For 15 crystals that contain sulfur, the band gaps were calculated with HSE06@PBE, using GPAW 26.7.0. The results are given in the following table. The calculations used structures that had previously been relaxed with PBE. The mean atomic mass given in the table was not a result of the calculations but followed directly from the chemical formula.

```
crystal              mean atomic mass (u)  band gap (eV)
Li2S (antifluorite)                  15.3           4.34
K2LaLuS4 (C2/m)                      65.0           3.42
Li4GeS4 (Cmcm)                       25.4           3.03
Li2ZnSnS4 (Pmn2_1)                   40.8           2.84
Ba2S3 (I4_1md)                       74.2           2.63
Ag5PS4I2 (Amm2)                      79.4           2.15
NbAlCd2S6 (R3)                       53.7           2.12
MgZnCdS2O (Cmc2_1)                   47.0           2.06
MgPbS2 (P3m1)                        73.9           1.86
Lu2ZnS4 (spinel)                     77.7           1.74
Zn3HgSe2S2 (Pmm2)                    77.3           1.50
Cd8SeS7 (P3m1)                       75.2           1.48
Pb4TeSe2S (Pm)                      143.3           1.45
In3SbS4 (I-43m)                      74.3           1.31
ZnCdHg2S4 (Cm)                       88.4           1.22
```

Of the crystals in the table, Li2S had the largest band gap, at 4.34 eV, and ZnCdHg2S4 the smallest, at 1.22 eV. On the whole, the mean atomic mass decreased as the band gap increased, so that crystals with a larger band gap mostly had a lower mean atomic mass.

A comparison of Ag5PS4I2 and In3SbS4 gave a contrary result: Ag5PS4I2 had a larger band gap (2.15 eV, against 1.31 eV for In3SbS4), but its mean atomic mass was higher (79.4 u, against 74.3 u). A mean band gap of 3.40 eV was found for the 3 crystals that contain lithium, and one of 1.91 eV for the rest.